### Substitution energy, change in volume per atom and distance to the site's neighbours of phosphorus-doped crystals, calculated values

The table lists the substitution energy, change in volume per atom and distance to the site's neighbours of 13 phosphorus-doped crystals, calculated with SevenNet-l3i5 in SevenNet 0.13.0.

```
crystal  crystal structure                     defect  substitution energy (eV)  change in volume (%)  mean distance to neighbours (Å)
Si3Ge5                  Cm  P-doped, cell of 32 atoms                       0.0                 -0.67                            2.418
SiGe                  P3m1  P-doped, cell of 24 atoms                       0.1                 -0.65                            2.375
Pb3SeS2             I4/mmm  P-doped, cell of 30 atoms                       1.2                  0.20                            2.949
ZnS               wurtzite  P-doped, cell of 36 atoms                       1.8                  0.58                            2.320
LaS2                P2_1/c  P-doped, cell of 24 atoms                       2.3                  0.84                            2.971
TaNbN2                Pmm2  P-doped, cell of 32 atoms                       2.3                  2.16                            2.376
Al2GaN3               P3m1  P-doped, cell of 48 atoms                       3.3                  2.53                            2.165
Ta3CN2                  Cm  P-doped, cell of 36 atoms                       2.7                  2.55                            2.408
TaNbC2               P-6m2  P-doped, cell of 32 atoms                       0.6                  2.87                            2.403
GaN               wurtzite  P-doped, cell of 36 atoms                       2.6                  3.12                            2.200
MgZnO2                P3m1  P-doped, cell of 36 atoms                       6.0                  3.24                            2.321
IrO2              P4_2/mnm  P-doped, cell of 24 atoms                       2.5                  3.53                            2.177
SiO2              P4_2/mnm  P-doped, cell of 24 atoms                       9.1                  5.60                            2.077
```

The change in volume per atom ranges from -0.67 % for P-doped Si3Ge5 to 5.60 % for P-doped SiO2. Change in volume per atom and substitution energy broadly go together in this set, with a larger change in volume per atom usually matched by a higher substitution energy. The tendency does not hold for P-doped TaNbC2 and P-doped LaS2. Although P-doped TaNbC2 has a larger change in volume per atom (2.87 %, against 0.84 % for P-doped LaS2), its substitution energy of 0.6 eV is lower than the 2.3 eV of P-doped LaS2.

The defects considered are neutral. Their energies are given for exchange of atoms with the pure elements.